The following table presents calculated values of the density and mean nearest-neighbour distance for 19 crystals of three elements. The calculations were performed in LAMMPS with rigid-ion Morse. Unlike the other columns, the mean atomic mass is not calculated but is determined by the formula alone.

<table>
<tr><th>crystal</th><th>density (g/cm³)</th><th>mean atomic mass (u)</th><th>mean nearest-neighbour distance (Å)</th></tr>
<tr><td>Zn2Sn3O8 (P6_3mc)</td><td>6.5</td><td>47.30</td><td>2.0251</td></tr>
<tr><td>Zn2Sn3O8 (C2/m)</td><td>6.4</td><td>47.30</td><td>2.0039</td></tr>
<tr><td>GdAlO3 (R-3c)</td><td>7.2</td><td>46.45</td><td>1.9965</td></tr>
<tr><td>SrZrO3 (Imma)</td><td>5.3</td><td>45.37</td><td>2.1879</td></tr>
<tr><td>SrZrO3 (P6_3/mmc)</td><td>5.0</td><td>45.37</td><td>2.2126</td></tr>
<tr><td>NiSnO3 (R-3)</td><td>6.7</td><td>45.08</td><td>2.0158</td></tr>
<tr><td>Zr3SnO8 (Pm-3m)</td><td>6.6</td><td>43.36</td><td>2.2016</td></tr>
<tr><td>Zr3SnO8 (Cm)</td><td>4.9</td><td>43.36</td><td>2.0276</td></tr>
<tr><td>TiSnO4 (P6_3mc)</td><td>2.5</td><td>38.43</td><td>1.8049</td></tr>
<tr><td>MgZn5O6 (Cm)</td><td>5.3</td><td>37.27</td><td>1.9620</td></tr>
<tr><td>SiGe3O8 (C2/m)</td><td>5.7</td><td>31.16</td><td>1.8559</td></tr>
<tr><td>Ca2GeO4 (I4/mmm)</td><td>4.4</td><td>30.97</td><td>2.0029</td></tr>
<tr><td>SiGeO4 (P2_12_12)</td><td>5.1</td><td>27.45</td><td>1.7794</td></tr>
<tr><td>ZnAl2O4 (R3m)</td><td>4.6</td><td>26.19</td><td>1.8708</td></tr>
<tr><td>ZrSi3O8 (Fmm2)</td><td>2.0</td><td>25.29</td><td>1.6385</td></tr>
<tr><td>TiSiO4 (P2_1/c)</td><td>4.1</td><td>23.32</td><td>1.8362</td></tr>
<tr><td>TiSi3O8 (P3m1)</td><td>1.9</td><td>21.68</td><td>1.6191</td></tr>
<tr><td>MgSiO3 (Cm)</td><td>3.3</td><td>20.08</td><td>1.7484</td></tr>
<tr><td>Li4TiO4 (Cmcm)</td><td>2.5</td><td>15.51</td><td>1.8786</td></tr>
</table>

In most cases, a higher mean atomic mass is accompanied by a higher density. TiSnO4 departs from this tendency: its mean atomic mass is higher than that of ZnAl2O4 (38.43 u against 26.19 u), yet its density is lower (2.5 g/cm³ against 4.6 g/cm³). It may appear surprising that TiSnO4 is less dense than ZnAl2O4, given that its atoms are heavier. The explanation is that they take up more room (26.01 Å³ per atom against 9.56 Å³). As density is mean atomic mass over volume per atom, this is sufficient to account for the difference. Another case of this kind concerns SrZrO3 (P6_3/mmc) and SiGe3O8. Of the two, SrZrO3 (P6_3/mmc) has the higher mean atomic mass, 45.37 u as opposed to 31.16 u, whereas its density is lower: 5.0 g/cm³ against 5.7 g/cm³ for SiGe3O8. Despite having heavier atoms, SrZrO3 (P6_3/mmc) is less dense than SiGe3O8. Density being the ratio of mean atomic mass to volume per atom, the explanation lies in the volumes: each atom of SrZrO3 (P6_3/mmc) takes up 15.16 Å³, while each atom of SiGe3O8 takes up 9.14 Å³. Averaged over the 4 crystals that contain titanium, the density is 2.8 g/cm³. For the others, the mean is 5.3 g/cm³.